# Calculated densities of states near the Fermi level for crystals that contain titanium

This table holds calculated densities of states near the Fermi level for 14 crystals that contain titanium. The method is r2SCAN, and the program is the unnamed code. All structures were first relaxed with PBEsol. The calculations here then started from them. The mean atomic mass is not a calculated result. It follows from the formula.

```
crystal    structure  DOS within 0.2 eV of the Fermi level (states/eV per atom)  mean atomic mass (u)
Ti4C3N          R-3m                                                       0.19                    30
ZrTiSi4         Amm2                                                       0.21                    42
Sr2TiMoO6     P4/mmm                                                       0.23                    42
TiNiSi4         R-3m                                                       0.31                    36
Sr2TiMoO6       I4/m                                                       0.32                    42
Ti2Si3Ge          C2                                                       0.34                    42
Hf4TiN5       I4/mmm                                                       0.34                    83
TiNbO4         I-4m2                                                       0.43                    34
BaTiGa4       P6/mmm                                                       0.43                    77
TiCoNiSi6       Imm2                                                       0.45                    37
Ti4NiRu5      P4/mmm                                                       0.47                    76
NaTiS2          R-3m                                                       0.60                    34
Ti3C2F         P-4m2                                                       0.77                    31
HfTi3           Imm2                                                       0.88                    81
```

The density of states near the Fermi level ranges from 0.19 states/eV per atom for Ti4C3N up to 0.88 states/eV per atom for HfTi3. Knowing the mean atomic mass of a crystal in this table tells us little about its density of states near the Fermi level.